**Point defects in crystals that contain nitrogen: maximum gap near the Fermi level, change in volume per atom and distance to the site's neighbours**

For 8 point defects in crystals that contain nitrogen, we compute the maximum gap near the Fermi level, change in volume per atom and distance to the site's neighbours with r2SCAN, using VASP, and collect the results in the table below.

| crystal | crystal structure | defect | max. gap near the Fermi level (eV) | change in volume (%) | mean distance to neighbours (Å) |
|---|---|---|---|---|---|
| H4NF | P6_3mc | 12.5% O | 6.25 | 1.221 | 1.169 |
| Sc3Al2GaN6 | Cm | 16.7% O | 2.19 | -2.682 | 2.012 |
| Si2GeN4 | Pm | 12.5% C | 2.11 | 2.515 | 1.865 |
| B6P5N | Cm | Ge-doped, cell of 48 atoms | 1.25 | 2.442 | 2.018 |
| Sc3InN4 | I4/mmm | Sn-doped, cell of 32 atoms | 1.07 | -0.408 | 2.243 |
| GaAlN2 | R-3m | 25% Ge | 0.94 | 2.510 | 2.138 |
| Ge3Sn3N8 | P-6 | O-doped, cell of 28 atoms | 0.71 | 1.327 | 2.012 |
| Sn3N4 | P6_3/m | Ge-doped, cell of 28 atoms | 0.32 | 5.211 | 2.393 |

The largest maximum gap near the Fermi level we find is that of H4NF with 12.5% O, 6.25 eV, and the smallest maximum gap near the Fermi level is that of Ge-doped Sn3N4, 0.32 eV. The maximum gap near the Fermi level and the distance to the site's neighbours mostly move in opposite directions: a larger maximum gap near the Fermi level usually comes with a smaller distance to the site's neighbours. The trend breaks for Sn-doped Sc3InN4 and O-doped Ge3Sn3N8. Although the maximum gap near the Fermi level of Sn-doped Sc3InN4 is larger (1.07 eV, compared with 0.71 eV for O-doped Ge3Sn3N8), the distance to the site's neighbours of Sn-doped Sc3InN4 is larger (2.243 Å, compared with 2.012 Å).